Crystals of space group I-42d, calculated mean nearest-neighbour distance and lattice parameter c

The following mean nearest-neighbour distance and lattice parameter c values were obtained from VASP 6.6.1 calculations with optPBE-vdW. The set comprised 7 crystals of space group I-42d. The mean atomic mass listed was obtained from the formula of each crystal.

| crystal | mean nearest-neighbour distance (Å) | c (Å) | mean atomic mass (u) |
|---|---|---|---|
| NaAlTe2 | 2.768 | 10.7407 | 76.3 |
| AlAgTe2 | 2.707 | 12.2272 | 97.5 |
| AlAuTe2 | 2.703 | 12.3739 | 119.8 |
| InCuTe2 | 2.687 | 12.7089 | 108.4 |
| ZnSnAs2 | 2.551 | 11.9968 | 83.5 |
| CuInS2 | 2.391 | 11.2970 | 60.6 |
| LiAlS2 | 2.319 | 10.3063 | 24.5 |

InCuTe2 came out with the largest lattice parameter c, 12.7089 Å. At the other end, LiAlS2 gave 10.3063 Å. Crystals with a larger lattice parameter c generally had a higher mean atomic mass as well. InCuTe2 and AlAuTe2 went against this trend. InCuTe2 had the larger lattice parameter c of the two (12.7089 Å against 12.3739 Å), yet its mean atomic mass was lower: 108.4 u against 119.8 u. The 4 crystals that contain tellurium had a mean lattice parameter c of 12.0127 Å, the others one of 11.2000 Å.